Calculations with r2SCAN, run in the unnamed plane-wave code, provide the volume per atom, electronic permittivity and effective hole mass of the 12 crystals that contain hydrogen below. Such calculations do not reveal whether each of these crystals can be made. A few of them exist only on paper.

```
crystal	volume per atom (Å³)	electronic relative permittivity	hole mass (mₑ)
TaNbH2O6 (R-3)	8.9	6.53	0.77
La2HSe2F (P-6m2)	20.6	6.46	1.01
Cd2H3F (Pn-3m)	11.7	6.23	0.38
Cd4H5F3 (P-43m)	11.9	5.31	0.49
Cd2HF3 (Pn-3m)	12.8	3.31	0.84
Na3LiH4 (Pm-3m)	12.5	3.01	1.07
NaH (rock salt)	13.8	2.88	1.53
RbH (rock salt)	27.1	2.64	0.99
LiH2N (I-4)	7.8	2.60	4.13
KH (rock salt)	22.6	2.57	1.28
NaLiH4N2 (Fdd2)	9.3	2.55	1.42
K2HF (P4/mmm)	20.2	2.24	1.28
```

The table places LiH2N at the top in effective hole mass with 4.13 mₑ and Cd2H3F at the bottom with 0.38 mₑ. In most pairs of crystals, the one with the larger effective hole mass has the lower electronic permittivity. Against the trend, the electronic permittivity of LiH2N is higher than that of K2HF, 2.60 against 2.24, although its effective hole mass is larger, 4.13 mₑ against 1.28 mₑ. The tendency fails for NaH and KH too. Here NaH has the larger effective hole mass, 1.53 mₑ against 1.28 mₑ, but its electronic permittivity (2.88) is higher than that of KH (2.57). Among the crystals that contain lithium, 3 in number, the effective hole mass averages 2.21 mₑ. Among the rest it averages 0.95 mₑ.